**Table of maximum gap near the Fermi level and distance to the site's neighbours for point defects in crystals that contain silicon**

The following 10 point defects in crystals that contain silicon were calculated with PBE, using VASP. For each crystal the table shows the maximum gap near the Fermi level and distance to the site's neighbours.

```json
[
  {"crystal": "MgSiO3", "crystal structure": "Imm2", "defect": "16.7% Al", "max. gap near the Fermi level (eV)": 4.4, "mean distance to neighbours (Å)": 1.90},
  {"crystal": "SiC", "crystal structure": "wurtzite", "defect": "N-doped, cell of 36 atoms", "max. gap near the Fermi level (eV)": 2.4, "mean distance to neighbours (Å)": 1.92},
  {"crystal": "TiSiN2O", "crystal structure": "Cm", "defect": "16.7% F", "max. gap near the Fermi level (eV)": 2.1, "mean distance to neighbours (Å)": 1.94},
  {"crystal": "Si6SnC7", "crystal structure": "R3m", "defect": "4.76% B", "max. gap near the Fermi level (eV)": 0.9, "mean distance to neighbours (Å)": 1.97},
  {"crystal": "TiSiO4", "crystal structure": "Cmmm", "defect": "Ta-doped, cell of 24 atoms", "max. gap near the Fermi level (eV)": 1.2, "mean distance to neighbours (Å)": 1.99},
  {"crystal": "Si4SnC5", "crystal structure": "R3m", "defect": "Ga-doped, cell of 30 atoms", "max. gap near the Fermi level (eV)": 1.3, "mean distance to neighbours (Å)": 2.06},
  {"crystal": "SiGeSn2O8", "crystal structure": "Cmmm", "defect": "Sb-doped, cell of 24 atoms", "max. gap near the Fermi level (eV)": 0.5, "mean distance to neighbours (Å)": 2.08},
  {"crystal": "ZnSiN2", "crystal structure": "R3m", "defect": "In-doped, −1% biaxial strain in the (0001) plane, cell of 28 atoms", "max. gap near the Fermi level (eV)": 0.5, "mean distance to neighbours (Å)": 2.10},
  {"crystal": "Cd4SiSnO8", "crystal structure": "F-43m", "defect": "25% In", "max. gap near the Fermi level (eV)": 0.2, "mean distance to neighbours (Å)": 2.29},
  {"crystal": "SiP", "crystal structure": "–", "defect": "Se-doped, sheet, cell of 36 atoms", "max. gap near the Fermi level (eV)": 1.6, "mean distance to neighbours (Å)": 2.42}
]
```

Of all the crystals listed, MgSiO3 with 16.7% Al has the largest maximum gap near the Fermi level, at 4.4 eV. The smallest value belongs to Cd4SiSnO8 with 25% In, at 0.2 eV. Crystals with a larger maximum gap near the Fermi level mostly have a smaller distance to the site's neighbours, though this is a tendency and not a strict rule. Compare Se-doped SiP with Si6SnC7 with 4.76% B. Although Se-doped SiP has the larger maximum gap near the Fermi level (1.6 eV versus 0.9 eV), its distance to the site's neighbours of 2.42 Å is larger than the 1.97 Å of Si6SnC7 with 4.76% B. The mean maximum gap near the Fermi level is 0.7 eV for the 4 crystals that contain tin and 2.0 eV for all others.